**Density of states near the Fermi level, formation energy and mean nearest-neighbour distance across crystals that contain hafnium**

This table covers 7 crystals that contain hafnium. Its columns give the density of states near the Fermi level, formation energy and mean nearest-neighbour distance, computed with PBE using the unnamed plane-wave code. The mean atomic mass needs no calculation of this kind. You can read it off the formula.

```json
[
  {"crystal": "Hf2TiVSi4", "structure": "Pmm2", "DOS within 0.2 eV of the Fermi level (states/eV per atom)": 0.6, "mean atomic mass (u)": 71.02, "formation energy (eV/atom)": -0.390, "mean nearest-neighbour distance (Å)": 2.63},
  {"crystal": "ZrHfMo2Si4", "structure": "Pmm2", "DOS within 0.2 eV of the Fermi level (states/eV per atom)": 0.6, "mean atomic mass (u)": 71.74, "formation energy (eV/atom)": -0.346, "mean nearest-neighbour distance (Å)": 2.58},
  {"crystal": "HfTiTaO6", "structure": "Imm2", "DOS within 0.2 eV of the Fermi level (states/eV per atom)": 0.6, "mean atomic mass (u)": 55.92, "formation energy (eV/atom)": -2.861, "mean nearest-neighbour distance (Å)": 2.13},
  {"crystal": "HfZn2AuPd4", "structure": "R-3m", "DOS within 0.2 eV of the Fermi level (states/eV per atom)": 0.5, "mean atomic mass (u)": 116.49, "formation energy (eV/atom)": -0.514, "mean nearest-neighbour distance (Å)": 2.71},
  {"crystal": "Hf2V2SiGe", "structure": "P4mm", "DOS within 0.2 eV of the Fermi level (states/eV per atom)": 0.4, "mean atomic mass (u)": 93.26, "formation energy (eV/atom)": -0.675, "mean nearest-neighbour distance (Å)": 2.62},
  {"crystal": "HfTa2Nb2N5", "structure": "I4mm", "DOS within 0.2 eV of the Fermi level (states/eV per atom)": 0.4, "mean atomic mass (u)": 79.62, "formation energy (eV/atom)": -1.082, "mean nearest-neighbour distance (Å)": 2.20},
  {"crystal": "HfCu2GeO4", "structure": "P-3m1", "DOS within 0.2 eV of the Fermi level (states/eV per atom)": 0.3, "mean atomic mass (u)": 55.28, "formation energy (eV/atom)": -1.322, "mean nearest-neighbour distance (Å)": 1.92}
]
```

Put the mean nearest-neighbour distance next to the mean atomic mass. Where the mean nearest-neighbour distance is larger, the mean atomic mass is mostly higher as well. Compare Hf2TiVSi4 with HfTa2Nb2N5. The mean nearest-neighbour distance is 2.63 Å for Hf2TiVSi4 and 2.20 Å for HfTa2Nb2N5. The mean atomic mass is 71.02 u for Hf2TiVSi4 and 79.62 u for HfTa2Nb2N5. So here the trend breaks, since the mean atomic mass of Hf2TiVSi4 is lower. In the table, HfZn2AuPd4 has the largest mean nearest-neighbour distance. That value is 2.71 Å. At the other end sits HfCu2GeO4, with 1.92 Å.